## Crystals that contain phosphorus, with calculated mean nearest-neighbour distance, density and band gap

For 11 crystals that contain phosphorus, the mean nearest-neighbour distance, density and band gap given here were computed at the PBEsol level using VASP. Of the quantities listed, the mean atomic mass is the one determined by the formula and not by the calculations.

```
crystal,structure,mean nearest-neighbour distance (Å),density (g/cm³),mean atomic mass (u),band gap (eV)
Ta3AsP2,Cm,2.52,11.8,113,0.000
TaNb4P5,P-6m2,2.52,7.6,71,0.000
BaFe2SbP,I4mm,2.47,6.7,80,0.000
ScGaAsP,R3m,2.44,3.8,55,0.693
WMoSbAsP2,Cm,2.42,8.9,90,0.000
GdZnPO,R-3m,2.32,6.8,67,0.480
ZnP2,I4_122,2.27,3.9,42,0.830
Al2BAs2P,P3m1,2.24,3.6,41,0.596
In3BP4,P-43m,2.23,4.7,60,0.449
TaPO,P2_1/c,2.18,9.0,76,0.000
InB2PN2,Cm,1.57,3.6,33,0.724
```

Crystals with a higher mean atomic mass tend to have a smaller band gap, although the trend is not without exceptions. The trend does not hold for ScGaAsP and Al2BAs2P. Although the mean atomic mass of ScGaAsP is higher (55 u compared with 41 u), its band gap of 0.693 eV is larger than the 0.596 eV of Al2BAs2P. For the 3 entries that contain tantalum, the band gap averages 0.000 eV. The corresponding mean for the other entries is 0.471 eV. Calculations of this type leave open whether all of these crystals can be made, and a number of them exist only on paper.